This table presents the formation energy and volume per atom of 9 crystals that contain terbium. The values were computed with PBE using VASP. The mean atomic mass given in the table is derived from the composition rather than from the calculations.

| crystal | formation energy (eV/atom) | volume per atom (Å³) | mean atomic mass (u) |
|---|---|---|---|
| Tb9V3PdRe (Pm) | 0.004 | 25.06 | 134.0 |
| Tb4CoRu6Ge6 (Im-3m) | −0.553 | 17.22 | 102.2 |
| TbGa2In2Co (Cmcm) | −0.282 | 20.12 | 97.8 |
| TbMnGe (Pnma) | −0.523 | 19.52 | 95.5 |
| Tb4Ga6FeGe6 (Im-3m) | −0.483 | 18.90 | 90.9 |
| TbCo2Ge (Pnma) | −0.373 | 15.88 | 87.4 |
| La3TbV8As8 (P4/mmm) | −0.792 | 18.91 | 79.1 |
| TbCoNiP3 (I4/mmm) | −0.826 | 14.39 | 61.6 |
| TbAl10Ni2 (Cmcm) | −0.334 | 15.92 | 42.0 |

Among the crystals in the table, Tb9V3PdRe has the largest volume per atom, at 25.06 Å³, while TbCoNiP3 has the smallest, at 14.39 Å³. A larger volume per atom is usually accompanied by a higher mean atomic mass in this table. Not every crystal fits. TbMnGe has a larger volume per atom than Tb4CoRu6Ge6 (19.52 Å³ against 17.22 Å³), but a lower mean atomic mass (95.5 u against 102.2 u). With volumes per atom of 15.88 Å³ and 15.92 Å³, TbCo2Ge and TbAl10Ni2 are almost alike in this respect, whereas their mean atomic masses, 87.4 u and 42.0 u, are clearly apart.

Not every crystal considered here is necessarily one that can be made, because calculations of this kind do not show this, and some exist only on paper.